# Crystals that contain antimony: density and mean nearest-neighbour distance

The following table collects density and mean nearest-neighbour distance for 11 crystals that contain antimony. These are calculated values, obtained with SevenNet-0 using SevenNet. We should keep in mind that the mean atomic mass is taken from the formula. It is not a calculated result.

\begin{tabular}{lrrrr}
\hline
crystal & structure & density (g/cm³) & mean nearest-neighbour distance (Å) & mean atomic mass (u) \\
\hline
AlBSbN & Cm & 4.412 & 1.89 & 43.4 \\
Al3BSb4 & P-43m & 4.500 & 2.46 & 72.3 \\
AlGa2Sb2As & Imm2 & 4.836 & 2.60 & 80.8 \\
AlBSbN & R3m & 5.107 & 1.78 & 43.4 \\
SnSb & zinc blende & 5.111 & 2.94 & 120.2 \\
YGeSbTe4 & I-4m2 & 5.723 & 3.05 & 113.4 \\
Na2TaSbO6 & R-3 & 6.135 & 2.07 & 44.5 \\
Mn3Cu3Sb2As & P3m1 & 6.850 & 2.54 & 74.9 \\
NaTaAgSbO6 & R3 & 7.176 & 2.09 & 53.0 \\
BiSb & R3m & 8.054 & 3.04 & 165.4 \\
Cu2Sb & P4/nmm & 8.351 & 2.61 & 83.0 \\
\hline
\end{tabular}

If we compare the mean atomic mass with the mean nearest-neighbour distance, we see a general tendency for a higher mean atomic mass to come with a larger mean nearest-neighbour distance. An exception is SnSb. Its mean atomic mass (120.2 u) is higher than that of YGeSbTe4 (113.4 u), while its mean nearest-neighbour distance (2.94 Å) is smaller than that of YGeSbTe4 (3.05 Å). The mean nearest-neighbour distance of YGeSbTe4, 3.05 Å, is the largest in the table, while that of AlBSbN (R3m), 1.78 Å, is the smallest.